The table below lists the distance to the site's neighbours and maximum gap near the Fermi level of 8 point defects in crystals that contain gallium, all calculated with PBE in Quantum ESPRESSO.

```
crystal    crystal structure                      defect  mean distance to neighbours (Å)  max. gap near the Fermi level (eV)
GaIn5P6                 P3m1                    6.67% Sn                             2.58                                 0.3
GaInAsP                  R3m                      25% Zn                             2.43                                 0.3
GaN              zinc blende  Se-doped, cell of 32 atoms                             2.39                                 1.1
Al5GaN6                   Cm                     16.7% O                             1.99                                 2.4
AlGa5N6                 P3m1  As-doped, cell of 36 atoms                             2.30                                 1.2
LaGaO3                  R-3c                     4.17% F                             2.21                                 2.9
ScAlGa2N4               P3m1  Sn-doped, cell of 32 atoms                             2.12                                 1.8
GaAl3N4                   Pm   O-doped, cell of 32 atoms                             2.03                                 2.3
```

A larger distance to the site's neighbours and a smaller maximum gap near the Fermi level tend to go together in these crystals, even if not every crystal fits the pattern. One exception is worth pointing out: LaGaO3 with 4.17% F has a larger distance to the site's neighbours than O-doped GaAl3N4 (2.21 Å against 2.03 Å), but its maximum gap near the Fermi level is larger, 2.9 eV compared with 2.3 eV.